Point defects in crystals that contain cadmium: change in volume per atom and maximum gap near the Fermi level

The following table collects the change in volume per atom and maximum gap near the Fermi level for 13 point defects in crystals that contain cadmium. Every entry comes from a calculation with LDA in CP2K 2026.2.

| crystal | crystal structure | defect | change in volume (%) | max. gap near the Fermi level (eV) |
|---|---|---|---|---|
| Zn3CdTe2Se2 | Cmm2 | Ga-doped, cell of 32 atoms | -0.30 | 0.49 |
| ZnCdTeSe | Pmm2 | 12.5% In | 1.15 | 0.32 |
| Al2CdS4 | spinel | Si-doped, cell of 28 atoms | -0.04 | 1.42 |
| MgZn2CdO4 | Pm | 25% In | 5.02 | 0.45 |
| CdGeP2 | I-42d | 25% In | 1.87 | 0.54 |
| Y2CdS4 | spinel | Bi-doped, cell of 28 atoms | 1.97 | 1.15 |
| CdP2 | Pna2_1 | Sn-doped, cell of 24 atoms | 2.99 | 0.77 |
| Cd4Se3S | Pm | 16.7% As | -0.44 | 0.24 |
| Mg2Zn2CdO5 | Cm | 16.7% Y | 3.32 | 1.04 |
| CdH2O2 | P-3m1 | In-doped, +1% biaxial strain in the (0001) plane, cell of 30 atoms | 1.29 | 1.01 |
| CdTe | wurtzite | Sn-doped, cell of 36 atoms | 1.55 | 0.37 |
| Zn3CdTe4 | Pm | 8.33% Al | 1.23 | 0.98 |
| CaCd2P2 | P-3m1 | Sn-doped, cell of 30 atoms | 2.06 | 0.45 |

The maximum gap near the Fermi level ranges from 0.24 eV for Cd4Se3S with 16.7% As up to 1.42 eV for Si-doped Al2CdS4. In this set of crystals, knowing the change in volume per atom tells us little about the maximum gap near the Fermi level. If we pick out the 3 crystals that contain selenium, their mean maximum gap near the Fermi level is 0.35 eV, compared with 0.82 eV for the remaining ones.